# Computed volume per atom, maximum zone-centre phonon frequency without LO shift and density of crystals of space group P-6m2

Computed values of the volume per atom, maximum zone-centre phonon frequency without LO shift and density are given for 10 crystals of space group P-6m2. We used PBE within SIESTA.

```
crystal    volume per atom (Å³)  max. phonon at Γ, no LO shift (cm⁻¹)  density (g/cm³)
BaHgBi                    36.44                                100.36              8.3
BaPtPb                    31.25                                123.19              9.6
La2Co2I                   25.67                                257.58              6.8
Ba2Ag2SeC                 25.62                                190.96              6.3
Nb2SeS                    17.04                                328.15              7.2
TaAlW                     17.01                                252.61             12.7
Ti2SeS                    16.33                                309.99              5.3
Li6CS                     12.65                                531.43              1.4
VWN2                       9.59                                609.34             11.4
VRuN2                      9.40                                605.43              7.9
```

The maximum zone-centre phonon frequency without LO shift reaches its maximum of 609.34 cm⁻¹ for VWN2. Its minimum, 100.36 cm⁻¹, belongs to BaHgBi. Crystals with a higher maximum zone-centre phonon frequency without LO shift tend to have a smaller volume per atom. The trend is not strict. Compare La2Co2I with Ba2Ag2SeC. The maximum zone-centre phonon frequency without LO shift is higher for La2Co2I (257.58 cm⁻¹ against 190.96 cm⁻¹). The volume per atom is larger for La2Co2I (25.67 Å³ against 25.62 Å³).